Crystals of four elements, electronic permittivity, bulk modulus and volume per atom from calculation

Listed are 13 crystals of four elements with their electronic permittivity, bulk modulus and volume per atom, as calculated with PBEsol in VASP.

```
crystal,electronic relative permittivity,bulk modulus (GPa),volume per atom (Å³)
Ca2TiSiO6 (P4/mmm),5.11,202.3,10.301
AlGa2Cu3O6 (C2/m),5.83,172.0,10.604
Zr2SiGeO8 (I-4m2),4.34,212.3,11.339
Ba2TaGaO6 (Fm-3m),4.89,169.3,12.962
Ca2MgC3N6 (C2/m),3.45,82.8,13.024
Ba2TiSnO6 (P4mm),5.13,145.1,13.515
CaMo2PbO8 (I-4),4.83,77.3,13.775
Ba2SeSO6 (Pm),3.39,52.4,16.458
Li2CuPS4 (I-4),5.81,48.5,18.254
GaInCdS4 (P222),6.15,42.3,23.665
Rb2KNaS6 (Cm),4.43,19.3,26.271
K4Mg4SbP3 (I4mm),6.54,28.4,26.353
Mg3Zn2CdTe6 (Cm),7.23,41.2,31.601
```

In most cases the volume per atom is smaller where the bulk modulus is higher. Mg3Zn2CdTe6 departs from this: its bulk modulus is higher than that of Rb2KNaS6 (41.2 GPa against 19.3 GPa), yet its volume per atom is larger (31.601 Å³ against 26.271 Å³).